The data set covers 15 films with (110) faces that contain zinc. For each of them the table gives the work function and density of states near the Fermi level, calculated with PBEsol in Quantum ESPRESSO 7.5.

```json
[
  {"crystal": "ZnAlGa2Co4(110)", "crystal structure": "–", "film": "8 Å, Zn at the surface", "work function (eV)": 4.9, "DOS within 0.2 eV of the Fermi level (states/eV per atom)": 0.89},
  {"crystal": "ZnRu2Ge(110)", "crystal structure": "P4/mmm", "film": "8.4 Å", "work function (eV)": 4.8, "DOS within 0.2 eV of the Fermi level (states/eV per atom)": 1.22},
  {"crystal": "Ti3ZnFe2(110)", "crystal structure": "–", "film": "12 Å, Zn at the surface", "work function (eV)": 4.8, "DOS within 0.2 eV of the Fermi level (states/eV per atom)": 0.77},
  {"crystal": "ZnCdPt2(110)", "crystal structure": "–", "film": "8 Å, Cd at the surface", "work function (eV)": 4.7, "DOS within 0.2 eV of the Fermi level (states/eV per atom)": 0.36},
  {"crystal": "Mn2ZnNi(110)", "crystal structure": "P4/mmm", "film": "8.2 Å", "work function (eV)": 4.6, "DOS within 0.2 eV of the Fermi level (states/eV per atom)": 0.66},
  {"crystal": "Ti2ZnSi(110)", "crystal structure": "Pmmm", "film": "8.9 Å", "work function (eV)": 4.6, "DOS within 0.2 eV of the Fermi level (states/eV per atom)": 1.02},
  {"crystal": "VZn2Au(110)", "crystal structure": "P4/mmm", "film": "3.9 Å", "work function (eV)": 4.5, "DOS within 0.2 eV of the Fermi level (states/eV per atom)": 0.68},
  {"crystal": "ZnPdRuPb(110)", "crystal structure": "P4mm", "film": "11.4 Å", "work function (eV)": 4.5, "DOS within 0.2 eV of the Fermi level (states/eV per atom)": 0.60},
  {"crystal": "LiZn2CdPt4(110)", "crystal structure": "–", "film": "8 Å, Li at the surface", "work function (eV)": 4.4, "DOS within 0.2 eV of the Fermi level (states/eV per atom)": 0.41},
  {"crystal": "ZnAlGa2Cu2(110)", "crystal structure": "–", "film": "8 Å, Zn at the surface", "work function (eV)": 4.4, "DOS within 0.2 eV of the Fermi level (states/eV per atom)": 0.32},
  {"crystal": "Zr2Hf2ZnCd(110)", "crystal structure": "–", "film": "9 Å, Cd at the surface", "work function (eV)": 4.3, "DOS within 0.2 eV of the Fermi level (states/eV per atom)": 0.93},
  {"crystal": "ZrHfZn(110)", "crystal structure": "–", "film": "9 Å, Zn at the surface", "work function (eV)": 4.2, "DOS within 0.2 eV of the Fermi level (states/eV per atom)": 1.05},
  {"crystal": "MgZr2Hf2Zn(110)", "crystal structure": "–", "film": "9 Å, Mg at the surface", "work function (eV)": 4.2, "DOS within 0.2 eV of the Fermi level (states/eV per atom)": 1.04},
  {"crystal": "YZnPt(110)", "crystal structure": "I4mm", "film": "7.5 Å", "work function (eV)": 3.6, "DOS within 0.2 eV of the Fermi level (states/eV per atom)": 0.54},
  {"crystal": "La5Zn2Al3Ge5(110)", "crystal structure": "–", "film": "8 Å, Zn at the surface", "work function (eV)": 3.4, "DOS within 0.2 eV of the Fermi level (states/eV per atom)": 0.59}
]
```

- Of all the crystals here, ZnRu2Ge(110) has the highest density of states near the Fermi level (1.22 states/eV per atom) and ZnAlGa2Cu2(110) the lowest density of states near the Fermi level (0.32 states/eV per atom).
- The work function and the density of states near the Fermi level do not follow each other in any clear way here.
- Averaged over the 3 crystals that contain platinum, the density of states near the Fermi level is 0.44 states/eV per atom. For the rest it is 0.81 states/eV per atom.